Calculated density of states near the Fermi level, outward shift of the neighbours and maximum shift of a host atom are tabulated for 9 point defects in crystals that contain molybdenum. Calculations were done with PBEsol in the unnamed code.

```json
[
  {"crystal": "Re3MoO12", "crystal structure": "P4/mmm", "defect": "O vacancy (site 4 of 4), cell of 31 atoms", "DOS within 0.4 eV of the Fermi level (states/eV per atom)": 0.27, "mean outward shift of neighbours (Å)": 0.097, "max. shift of a host atom (Å)": 0.135},
  {"crystal": "TaW5Mo2", "crystal structure": "Pm", "defect": "W vacancy (next to 1 Mo, 1 Ta and 6 W), cell of 31 atoms", "DOS within 0.4 eV of the Fermi level (states/eV per atom)": 0.53, "mean outward shift of neighbours (Å)": -0.034, "max. shift of a host atom (Å)": 0.089},
  {"crystal": "CrMo3N4", "crystal structure": "P-3m1", "defect": "Cr vacancy, cell of 31 atoms", "DOS within 0.4 eV of the Fermi level (states/eV per atom)": 0.43, "mean outward shift of neighbours (Å)": 0.044, "max. shift of a host atom (Å)": 0.083},
  {"crystal": "Fe2MoB4", "crystal structure": "Immm", "defect": "B vacancy (5-fold site), cell of 34 atoms", "DOS within 0.4 eV of the Fermi level (states/eV per atom)": 0.57, "mean outward shift of neighbours (Å)": -0.047, "max. shift of a host atom (Å)": 0.081},
  {"crystal": "CrMoCN", "crystal structure": "P-6m2", "defect": "Mo vacancy, cell of 31 atoms", "DOS within 0.4 eV of the Fermi level (states/eV per atom)": 0.38, "mean outward shift of neighbours (Å)": -0.004, "max. shift of a host atom (Å)": 0.060},
  {"crystal": "TiCo3Rh3Mo", "crystal structure": "P4mm", "defect": "Mo vacancy, cell of 31 atoms", "DOS within 0.4 eV of the Fermi level (states/eV per atom)": 1.10, "mean outward shift of neighbours (Å)": -0.038, "max. shift of a host atom (Å)": 0.057},
  {"crystal": "Al2WMo5", "crystal structure": "P-4m2", "defect": "Mo-on-Al antisite, cell of 32 atoms", "DOS within 0.4 eV of the Fermi level (states/eV per atom)": 0.52, "mean outward shift of neighbours (Å)": 0.011, "max. shift of a host atom (Å)": 0.020},
  {"crystal": "WMoB", "crystal structure": "P3m1", "defect": "W-on-Mo antisite, cell of 27 atoms", "DOS within 0.4 eV of the Fermi level (states/eV per atom)": 0.39, "mean outward shift of neighbours (Å)": 0.003, "max. shift of a host atom (Å)": 0.003},
  {"crystal": "WMo8", "crystal structure": "I4/mmm", "defect": "W-on-Mo antisite (next to 6 Mo and 2 W), cell of 27 atoms", "DOS within 0.4 eV of the Fermi level (states/eV per atom)": 0.63, "mean outward shift of neighbours (Å)": 0.002, "max. shift of a host atom (Å)": 0.003}
]
```

Where the density of states near the Fermi level is higher, the outward shift of the neighbours is usually smaller. The trend is not followed by the Mo-on-Al antisite in Al2WMo5 and the Mo vacancy in CrMoCN. The density of states near the Fermi level of the Mo-on-Al antisite in Al2WMo5 is higher (0.52 states/eV per atom, against 0.38 states/eV per atom for the Mo vacancy in CrMoCN), while the outward shift of the neighbours of the Mo-on-Al antisite in Al2WMo5, at 0.011 Å, is larger than the -0.004 Å of the Mo vacancy in CrMoCN. The O vacancy in Re3MoO12 has the largest outward shift of the neighbours in the table, at 0.097 Å. The B vacancy in Fe2MoB4 has the smallest, at -0.047 Å.